Worked example: distance to the site's neighbours and change in volume per atom of point defects in crystals that contain platinum

The distance to the site's neighbours and change in volume per atom of 12 point defects in crystals that contain platinum appear in the table that follows. They come from calculations with PET-OMAD-S, carried out in UPET 0.3.1.

```
crystal,crystal structure,defect,mean distance to neighbours (Å),change in volume (%)
LaPtSb,half-Heusler,"Sn-doped, cell of 24 atoms",2.9110,0.140
Pt3Pb,Cu3Au type,"Cd-doped, cell of 32 atoms",2.8487,-0.854
In7Pt3,Im-3m,3.57% Hg,2.8201,-0.024
PtSn,NiAs type,6.25% Ag,2.7840,0.625
AlPt2,Pnma,12.5% Pd,2.7837,-0.271
AlInPt,I-4m2,"25% Ag, +3.6% biaxial strain in the (001) plane",2.7781,1.112
Pt,fcc,"Ga-doped, cell of 27 atoms",2.7349,-0.312
Ni3PtSi4,R3,12.5% Ge,2.7093,1.522
Mg2Pt,antifluorite,"Sn-doped, cell of 24 atoms",2.6687,0.661
Al4CuPt3,R3,"Ag-doped, cell of 32 atoms",2.6582,1.017
Pt2MoSi3,Pmc2_1,12.5% Pd,2.4465,-0.201
Pt2B,P6_3/mmc,25% Ir,2.1497,-2.107
```

Of all the crystals listed, Sn-doped LaPtSb has the largest distance to the site's neighbours (2.9110 Å) and Pt2B with 25% Ir the smallest (2.1497 Å). Knowing the change in volume per atom of a crystal in this table tells us little about its distance to the site's neighbours.